# Crystals of space group P1, calculated bulk modulus and Debye temperature

Bulk modulus and Debye temperature were calculated for 18 crystals of space group P1 with PBEsol in VASP 6.6.1 and are collected below.

\begin{tabular}{lrr}
\hline
crystal & bulk modulus (GPa) & elastic Debye temperature (K) \\
\hline
Al3InB2N6 & 232.0 & 876.41 \\
Al3In2BN6 & 197.0 & 685.69 \\
SiGe3N4O2 & 89.9 & 559.28 \\
YAl2Ga2InN6 & 169.2 & 544.44 \\
ZrTiSi2N4O2 & 111.2 & 527.99 \\
BPS3O & 43.7 & 479.07 \\
TiGe3N4O2 & 76.1 & 464.80 \\
Mg2AsP7 & 59.9 & 430.27 \\
Ti3GeN4O2 & 90.6 & 410.75 \\
Be2SiSnSbAs3 & 68.5 & 355.95 \\
Be2SiSnSb2As2 & 64.3 & 331.03 \\
MgZnSi2S6 & 31.7 & 311.96 \\
Be2SiSnSb3As & 60.1 & 306.86 \\
Cd2GeSnAsP3 & 65.8 & 287.17 \\
Al2GaInSe6 & 29.9 & 224.19 \\
Te5Se & 34.8 & 194.15 \\
Ba2SeS3 & 39.0 & 191.76 \\
In4Te3S3 & 21.8 & 167.56 \\
\hline
\end{tabular}

In most rows a higher bulk modulus goes with a higher Debye temperature. Exception: Be2SiSnSbAs3 has the higher bulk modulus (68.5 GPa vs 43.7 GPa for BPS3O), but its Debye temperature is lower (355.95 K vs 479.07 K). The highest bulk modulus belongs to Al3InB2N6 (232.0 GPa) and the lowest to In4Te3S3 (21.8 GPa).